This table covers 14 crystals of space group P4_2/mnm. Their mean nearest-neighbour distance and density were calculated with SevenNet-0 using SevenNet. The column of mean atomic masses is taken from the formulas and not from the calculations.

| crystal | mean nearest-neighbour distance (Å) | density (g/cm³) | mean atomic mass (u) |
|---|---|---|---|
| Ta | 2.73 | 16.05 | 180.95 |
| Nb2ZnSe6 | 2.56 | 5.49 | 80.56 |
| LuNi4As2 | 2.44 | 9.57 | 79.94 |
| PbO2 | 2.20 | 8.96 | 79.73 |
| HfO2 | 2.10 | 9.16 | 70.16 |
| Ta2NiO6 | 2.00 | 8.18 | 57.40 |
| K3PtO2 | 2.33 | 4.18 | 57.40 |
| MgNb2S6 | 2.43 | 3.43 | 44.72 |
| NbO2 | 2.03 | 5.66 | 41.63 |
| ZrO2 | 2.13 | 5.11 | 41.07 |
| Li3AuO3 | 1.97 | 5.68 | 37.97 |
| GeO2 | 1.90 | 5.94 | 34.88 |
| MgNb2O6 | 2.02 | 4.74 | 34.01 |
| VO2 | 1.94 | 4.42 | 27.65 |

Of the crystals listed, Ta has the largest mean nearest-neighbour distance, 2.73 Å, and GeO2 the smallest, 1.90 Å. Crystals with a larger mean nearest-neighbour distance tend to have a higher mean atomic mass as well. ZrO2 runs against this tendency: its mean nearest-neighbour distance of 2.13 Å is larger than that of Ta2NiO6 (2.00 Å), yet its mean atomic mass, 41.07 u, is lower than the 57.40 u of Ta2NiO6.